### Lattice parameter c, volume per atom and elastic constant C44 in crystals of space group P-42_1m

I calculated the lattice parameter c, volume per atom and elastic constant C44 of 15 crystals of space group P-42_1m with MACE-MPA-0 in MACE 0.3.16, and the table below lists the results.

```
crystal     c (Å)  volume per atom (Å³)  C44 (GPa)
Lu2Si3N4O3  4.849                  11.6       58.0
La2Si3N4O3  5.125                  13.1       70.8
SiGeO4      5.609                   8.9      181.8
TiSiO4      5.732                   9.2      158.9
TiRuO4      5.912                  10.8       76.7
SnSiO4      5.971                  10.2      129.3
TaNbO4      6.000                  12.1       69.2
TiTaO4      6.055                  11.5       77.5
ZrSiO4      6.061                  10.5      116.8
TaVO4       6.174                  11.5       84.1
NbVO4       6.199                  11.7       74.1
HfVO4       6.205                  11.5       89.3
HfNbO4      6.298                  12.6       74.2
IrRuO4      6.320                  11.0       96.1
PtIrO4      6.479                  11.2       77.6
```

On the whole, the elastic constant C44 is lower where the volume per atom is larger. Compare HfVO4 with TiRuO4: the first has the larger volume per atom (11.5 Å³ against 10.8 Å³) and still the higher elastic constant C44 (89.3 GPa against 76.7 GPa). HfNbO4 and Lu2Si3N4O3 likewise break the pattern. Of the two, HfNbO4 has the larger volume per atom, 12.6 Å³ against 11.6 Å³ for Lu2Si3N4O3. Even so, the elastic constant C44 I obtained for HfNbO4, 74.2 GPa, is higher than the 58.0 GPa of Lu2Si3N4O3.